Below are 17 films that contain tungsten with their mean nearest-neighbour distance, surface energy and density of states near the Fermi level. The values come from calculations with PBEsol, run in GPAW 26.7.0.

| crystal | crystal structure | film | mean nearest-neighbour distance (Å) | surface energy (J/m²) | DOS within 0.2 eV of the Fermi level (states/eV per atom) |
|---|---|---|---|---|---|
| TaWN2(11-20) | P3m1 | 7.6 Å | 1.9928 | 1.52 | 0.46 |
| WSiGe(001) | C2/m | 12.1 Å | 2.5922 | 1.59 | 0.43 |
| VWGe4(110) | C2/m | 6.1 Å | 2.5692 | 1.85 | 0.56 |
| WGe2(110) | I4/mmm | 7.0 Å | 2.5763 | 1.92 | 0.63 |
| NbAl6W(010) | C2/m | 9.7 Å | 2.6558 | 1.93 | 0.31 |
| WMoGe4(110) | Cmme | 6.1 Å | 2.5054 | 1.93 | 0.42 |
| WMoGe2(10-10) | P-3m1 | 8.2 Å | 2.4996 | 1.95 | 0.72 |
| WP(110) | I4_1md | 5.7 Å | 2.3766 | 2.20 | 0.79 |
| TaWMoSi6(100) | Fmm2 | 4.6 Å | 2.5307 | 2.34 | 0.65 |
| W3Mo2Si10(100) | C2/m | 8.3 Å | 2.5527 | 2.67 | 0.46 |
| Rh3W(0001) | P6_3/mmc | 10.8 Å | 2.6015 | 2.75 | 1.03 |
| IrW(001) | Pmma | 19.2 Å | 2.7004 | 2.86 | 0.72 |
| WMo(110) | CsCl type | 4.4 Å | 2.5650 | 3.21 | 1.01 |
| WMo2(0001) | CdI2 type | 10.9 Å | 2.5867 | 3.38 | 0.67 |
| Re2W5(110) | C2/m | 4.3 Å | 2.4854 | 3.50 | 1.00 |
| NbW2(10-10) | CdI2 type | 7.8 Å | 2.5893 | 3.67 | 0.89 |
| CoWB(001) | Pnma | 6.6 Å | 2.1234 | 4.33 | 0.89 |

A higher surface energy goes with a higher density of states near the Fermi level in most cases here. Not every pair fits. For NbAl6W(010) the surface energy is 1.93 J/m², for TaWN2(11-20) it is 1.52 J/m², so NbAl6W(010) has the higher surface energy. Its density of states near the Fermi level, 0.31 states/eV per atom, is still lower than that of TaWN2(11-20), 0.46 states/eV per atom.